The following table gives the band gap, density and lattice parameter a for 8 crystals of space group R-3m that contain carbon. The values are results of AM05 calculations run in Quantum ESPRESSO.

```
crystal	band gap (eV)	density (g/cm³)	a (Å)
ScNbC2	0.00	5.87	3.1726
ZrNbC2	0.00	7.34	3.2114
NbVC2	0.00	7.06	3.0444
TiNbC2	0.00	6.55	3.0938
Al2CO	0.59	3.40	3.0720
CaAs2C	0.60	2.80	4.8167
CaP2C	0.74	1.77	4.6327
CaCN2	3.64	2.29	3.6887
```

Crystals with a larger band gap tend to have a lower density, although the relation is not strict. A counterexample is provided by CaCN2 and CaP2C. The former has the larger band gap, 3.64 eV as opposed to 0.74 eV, but the higher density, 2.29 g/cm³ as opposed to 1.77 g/cm³. A comparison of group means shows that the 3 crystals that contain calcium average 1.66 eV in band gap, and the others 0.12 eV.

The band gaps reported here are from AM05, which usually gives smaller values than measurement.